### Crystals that contain boron, minimum optical phonon frequency and Debye temperature

The table below gives minimum optical phonon frequency and Debye temperature for 18 crystals that contain boron, all calculated with PBE using the unnamed code.

```
crystal    structure  min. optical phonon at Γ (cm⁻¹)  elastic Debye temperature (K)
InBSb2           R3m                            38.76                            215
In2BSb2P        P3m1                            33.18                            238
In3BAs2P2        R3m                            36.92                            274
InBSbP           R3m                            64.89                            343
AlGaBAs3        P3m1                            60.33                            396
Sc3InB         Pm-3m                           114.73                            435
InBPN           P3m1                           129.52                            524
GaBP2           P3m1                           119.97                            601
B4SbAs2P        Pmm2                           136.00                            654
AlBP2           P3m1                           128.86                            686
BPO4             I-4                           217.99                            700
ScAlB2N4       P-42m                           250.40                            749
ScNb2VB4        Amm2                           209.84                            783
Ge2B13          R-3m                          −225.13                            873
VFeB2           Amm2                           256.91                            891
AlBPN           P3m1                           184.06                            908
B2PN            P3m1                           274.95                           1216
BN          wurtzite                           471.81                           1890
```

The highest Debye temperature in the table belongs to BN (1890 K), the lowest to InBSb2 (215 K). Where the Debye temperature is higher, the minimum optical phonon frequency is usually higher too. One exception is Ge2B13: its Debye temperature is higher than that of InBPN (873 K against 524 K), yet its minimum optical phonon frequency is lower (−225.13 cm⁻¹ against 129.52 cm⁻¹).

In the phonon table, a negative frequency stands for an imaginary one. Where one appears, the structure is not stable in this form.